I ran PBE calculations in VASP 6.6.1 for 12 films that contain nitrogen and collected their density of states near the Fermi level, work function and surface energy in the table below.

| crystal | crystal structure | film | DOS within 0.2 eV of the Fermi level (states/eV per atom) | work function (eV) | surface energy (J/m²) |
|---|---|---|---|---|---|
| ZrHfN2(001) | Pmmn | 11.0 Å | 0.36 | 3.445 | 2.010 |
| TaN(11-20) | WC type | 13.3 Å | 0.38 | 4.434 | 3.101 |
| ZrTi2N3(010) | Immm | 6.6 Å | 0.43 | 2.687 | 1.246 |
| Ta2WCN2(010) | Amm2 | 13.8 Å | 0.44 | 4.428 | 3.185 |
| HfNbCN(11-20) | R3m | 6.4 Å | 0.47 | 3.599 | 2.875 |
| Ti3CN2(001) | Immm | 9.1 Å | 0.50 | 3.033 | 2.608 |
| RuWN(100) | P4/nmm | 7.1 Å | 0.66 | 4.584 | 2.597 |
| RuMoN2(100) | Pnnm | 4.9 Å | 0.72 | 4.838 | 0.690 |
| WMo3N2(010) | Imm2 | 6.4 Å | 0.75 | 3.892 | 2.021 |
| AlW2N(10-10) | P6_3/mmc | 4.9 Å | 0.76 | 4.465 | 1.837 |
| Hf3N2(11-20) | R3m | 6.4 Å | 0.77 | 3.528 | 2.225 |
| Zr2HfTiN2(010) | Amm2 | 11.5 Å | 0.81 | 3.344 | 2.187 |

The density of states near the Fermi level ranges from 0.36 states/eV per atom for ZrHfN2(001) to 0.81 states/eV per atom for Zr2HfTiN2(010). There is no clear tendency linking surface energy and density of states near the Fermi level among these entries. Averaged over the 3 crystals that contain carbon, the density of states near the Fermi level is 0.47 states/eV per atom. For the rest it is 0.63 states/eV per atom. For ZrHfN2(001) I get a surface energy of 2.010 J/m² and for WMo3N2(010) one of 2.021 J/m², so nearly the same. Their densities of states near the Fermi level, 0.36 states/eV per atom and 0.75 states/eV per atom, are clearly apart.